# Crystals of four elements: density of states near the Fermi level, mean nearest-neighbour distance and density

This table gathers 8 crystals of four elements and gives the density of states near the Fermi level, mean nearest-neighbour distance and density of each, as PBE predicts them in the unnamed plane-wave code.

```
crystal,structure,DOS within 0.2 eV of the Fermi level (states/eV per atom),mean nearest-neighbour distance (Å),density (g/cm³)
Hf2TiTaSi4,Pmm2,0.571,2.66,8.78
GaInSbP,P3m1,0.151,2.59,4.94
ZrHfTiN3,Imm2,0.396,2.21,8.85
Ta3Co2NiSi3,P3m1,0.409,2.40,9.75
BaCaNb2O6,P4/mmm,0.256,2.20,5.65
Hf2V2WMo,C2/m,1.158,2.77,11.85
NiSnBi2O6,Cm,0.032,2.05,8.03
Mn3Cu3SbP2,P-6,0.598,2.42,7.12
```

- No crystal here has a density of states near the Fermi level above that of Hf2V2WMo, 1.158 states/eV per atom, and none falls below that of NiSnBi2O6, 0.032 states/eV per atom.
- Where the density of states near the Fermi level is higher, the mean nearest-neighbour distance tends to be larger too.
- Compare ZrHfTiN3 with GaInSbP. The density of states near the Fermi level is higher for ZrHfTiN3, 0.396 states/eV per atom against 0.151 states/eV per atom, and still the mean nearest-neighbour distance of ZrHfTiN3 is smaller: 2.21 Å against 2.59 Å.
- On average, the density of states near the Fermi level comes to 0.708 states/eV per atom for the 3 crystals that contain hafnium and to 0.289 states/eV per atom for the rest.

Calculations like these say nothing about whether each crystal can be made, and some of the crystals are purely theoretical.